The table lists maximum zone-centre phonon frequency without LO shift and mean nearest-neighbour distance for 9 crystals of four elements, calculated with PET-OMat-S in UPET 0.3.1. The formula alone fixes the mean atomic mass, so no calculation enters that column.

```
crystal,"max. phonon at Γ, no LO shift (cm⁻¹)",mean atomic mass (u),mean nearest-neighbour distance (Å)
Bi2AsSeCl (I-4m2),205.7,121.46,3.0243
MgZn2Pb3Te6 (P3m1),241.5,128.52,2.8812
Al4NiCu2Ir (Pmmm),379.7,60.74,2.5515
BaLaNi2S6 (Fm-3m),362.1,58.60,2.4917
ZrHf2RuN4 (Pmmm),600.2,75.66,2.2151
Li2InBS4 (I-4),603.9,33.47,2.1440
ZrHf2Cr2N5 (I4/mmm),611.6,62.22,2.0947
La2VZnO6 (P4/mmm),708.5,49.01,2.0874
Hf2TiVO8 (Pmm2),679.4,48.65,1.9812
```

The maximum zone-centre phonon frequency without LO shift is highest for La2VZnO6, at 708.5 cm⁻¹, and lowest for Bi2AsSeCl, at 205.7 cm⁻¹. Crystals with a higher maximum zone-centre phonon frequency without LO shift tend to have a smaller mean nearest-neighbour distance. Exceptions exist, among them Al4NiCu2Ir and BaLaNi2S6. The maximum zone-centre phonon frequency without LO shift of Al4NiCu2Ir is higher (379.7 cm⁻¹ versus 362.1 cm⁻¹), while its mean nearest-neighbour distance is larger (2.5515 Å versus 2.4917 Å).